Results for crystals that contain chlorine: minimum direct gap and effective hole mass

Each of the 10 crystals that contain chlorine below was calculated with PBEsol in VASP, and the table gives the resulting minimum direct gap and effective hole mass.

| crystal | minimum direct gap (eV) | hole mass (mₑ) |
|---|---|---|
| SrBrCl (Cmmm) | 4.8 | 2.532 |
| Sr3PCl3 (Pm-3m) | 1.5 | 0.386 |
| CoAgAsCl (R3m) | 0.6 | 4.088 |
| Ba2Zr6BCl17 (I4/m) | 1.1 | 1.970 |
| K2CuAsCl6 (Fm-3m) | 1.6 | 0.351 |
| Ca2AsCl (R-3m) | 1.4 | 0.561 |
| K2ScAuCl6 (Fm-3m) | 2.4 | 0.731 |
| NaAgCl2 (Amm2) | 2.0 | 1.465 |
| TiZnCl6 (R-3) | 1.9 | 1.006 |
| CsScCl4 (P4_2/nmc) | 4.6 | 2.027 |

The minimum direct gap is largest for SrBrCl (4.8 eV) and smallest for CoAgAsCl (0.6 eV). The effective hole masses do not follow the minimum direct gaps in any clear way in these data. Taking only the 3 crystals that contain arsenic, the mean minimum direct gap comes to 1.2 eV, against 2.6 eV for the remaining ones.